### Log entry: longitudinal speed of sound, volume per atom and Debye temperature of crystals of three elements

Table of longitudinal speed of sound, volume per atom and Debye temperature for 9 crystals of three elements. The calculations were done in UPET with PET-OMAD-S.

```json
[
  {"crystal": "AgGaS2 (I-42d)", "longitudinal speed of sound (km/s)": 4.47, "volume per atom (Å³)": 21.0, "elastic Debye temperature (K)": 251},
  {"crystal": "Zr4ZnAg (Cmmm)", "longitudinal speed of sound (km/s)": 4.21, "volume per atom (Å³)": 20.1, "elastic Debye temperature (K)": 231},
  {"crystal": "Mg3ZnO4 (P4/mmm)", "longitudinal speed of sound (km/s)": 8.53, "volume per atom (Å³)": 9.5, "elastic Debye temperature (K)": 787},
  {"crystal": "ScNbB4 (P6/mmm)", "longitudinal speed of sound (km/s)": 9.52, "volume per atom (Å³)": 9.3, "elastic Debye temperature (K)": 955},
  {"crystal": "TiTaC2 (R-3m)", "longitudinal speed of sound (km/s)": 6.90, "volume per atom (Å³)": 10.4, "elastic Debye temperature (K)": 609},
  {"crystal": "Pb3SeS2 (I4/mmm)", "longitudinal speed of sound (km/s)": 3.23, "volume per atom (Å³)": 26.6, "elastic Debye temperature (K)": 193},
  {"crystal": "ZrHfIn2 (P2_1/m)", "longitudinal speed of sound (km/s)": 4.16, "volume per atom (Å³)": 22.1, "elastic Debye temperature (K)": 263},
  {"crystal": "ReWO6 (P4/mmm)", "longitudinal speed of sound (km/s)": 7.55, "volume per atom (Å³)": 13.5, "elastic Debye temperature (K)": 585},
  {"crystal": "Ta2Al5Pt (P4/mmm)", "longitudinal speed of sound (km/s)": 5.12, "volume per atom (Å³)": 15.8, "elastic Debye temperature (K)": 369}
]
```

On the whole, crystals with a larger volume per atom have a lower Debye temperature, though not every pair follows this. Compare ZrHfIn2 with Zr4ZnAg: volume per atom is 22.1 Å³ and 20.1 Å³, Debye temperature is 263 K and 231 K. So ZrHfIn2 has the larger volume per atom but the higher Debye temperature.